Band gap and mean nearest-neighbour distance in crystals that contain oxygen

This entry collects band gap and mean nearest-neighbour distance for 16 crystals that contain oxygen. None of the values is measured: I calculated all of them in SIESTA with PW91.

| crystal | band gap (eV) | mean nearest-neighbour distance (Å) |
|---|---|---|
| CO2 (P6_422) | 5.9 | 1.407 |
| NbPO5 (P4/nmm) | 3.1 | 1.620 |
| TaNbV2O10 (Amm2) | 1.4 | 1.783 |
| BaMoAs2O8 (C2/m) | 0.0 | 1.853 |
| WO3 (P6/mmm) | 0.5 | 1.916 |
| AlGa3O6 (R3) | 2.9 | 1.930 |
| TaW2O8 (Cmmm) | 0.0 | 1.949 |
| LiNbO3 (R-3) | 3.8 | 1.955 |
| LiTaO3 (R3c) | 3.6 | 1.956 |
| ZrTiO4 (I-4m2) | 2.2 | 1.999 |
| KTaO3 (Cmcm) | 4.1 | 2.037 |
| Sr2HfTiO6 (I4/m) | 2.6 | 2.124 |
| Ba3ZrTi2O9 (Cmm2) | 2.1 | 2.128 |
| Sr2TiNbO6 (P4/mmm) | 0.0 | 2.147 |
| HfSnPb2O6 (R3m) | 2.8 | 2.152 |
| LaTiSeO2 (P4/mmm) | 0.0 | 2.299 |

Knowing the band gap of a crystal in this table tells little about its mean nearest-neighbour distance. Not all of these crystals need be possible to make, and calculations of this kind cannot settle the question. Some exist only on paper.